### Table of effective hole mass and minimum direct gap for crystals of space group Pm

For 12 crystals of space group Pm, we calculated the effective hole mass and minimum direct gap with PBE, using CP2K. The results are collected in the table below. All structures were first relaxed with PBEsol and then used as they were. The column with the mean atomic mass needs no calculation, since the formula fixes it.

```
crystal     hole mass (mₑ)  minimum direct gap (eV)  mean atomic mass (u)
MgZn3S4              0.456                      2.4                    44
BaCaTi2O6            1.192                      2.3                    37
TiSi4GeN8            1.053                      2.2                    25
YSc2AlN4             0.534                      2.1                    33
MgZn7Se8             0.290                      1.4                    70
MgZn3Te4             0.243                      1.3                    91
ZnCd3S4              0.329                      1.2                    66
MgZn7O8              0.552                      1.0                    38
AlGa7As5P3           0.147                      1.0                    61
Ta3VS10              1.590                      0.8                    65
ScAlN2               0.461                      0.7                    25
Mg4ZnCdAs4           0.357                      0.5                    57
```

No clear tendency links the mean atomic mass to the minimum direct gap in this table. Of all entries, MgZn3S4 has the largest minimum direct gap (2.4 eV), while Mg4ZnCdAs4 has the smallest (0.5 eV).